The band gap, surface energy and electron affinity given here for 14 films with (010) faces were obtained by calculation, using PBE as implemented in CP2K.

```
crystal	crystal structure	film	band gap (eV)	surface energy (J/m²)	electron affinity (eV)
La2S2O(010)	Pnma	4.1 Å	2.759	0.55	2.43
MgSn2O3(010)	P2_1/m	4.0 Å	2.025	0.58	2.83
MgSiN2(010)	Pna2_1	6.5 Å	2.644	1.99	2.91
Si2N2O(010)	Cmc2_1	11.1 Å	3.379	1.98	3.40
KCdCl3(010)	Pnma	6.1 Å	3.588	0.15	3.67
AlAgSeS(010)	Cc	8.2 Å	1.743	0.36	4.03
HfTiO4(010)	P2_1/m	3.6 Å	3.812	0.48	4.20
In3SbAsP(010)	Imm2	6.6 Å	0.290	0.45	4.34
ZnGeN2(010)	Pna2_1	9.7 Å	1.553	1.56	4.44
Ti2N2O(010)	Cc	7.7 Å	1.695	1.10	4.63
Ga5InAs6(010)	Cm	6.2 Å	0.363	0.56	4.66
MgZn2O3(010)	Imm2	19.6 Å	1.437	0.94	4.73
ZrHf2TiO8(010)	Cmm2	10.2 Å	1.458	0.99	5.50
HfSnO4(010)	Cmmm	10.3 Å	0.958	1.30	6.06
```

The band gap and the electron affinity tend to run in opposite directions here: a larger band gap usually comes with a smaller electron affinity. HfTiO4(010) and MgSn2O3(010) go against this tendency. The band gap of HfTiO4(010) (3.812 eV) is larger than that of MgSn2O3(010) (2.025 eV), yet its electron affinity (4.20 eV) is larger than the electron affinity of MgSn2O3(010) (2.83 eV). The band gap ranges from 0.290 eV for In3SbAsP(010) to 3.812 eV for HfTiO4(010).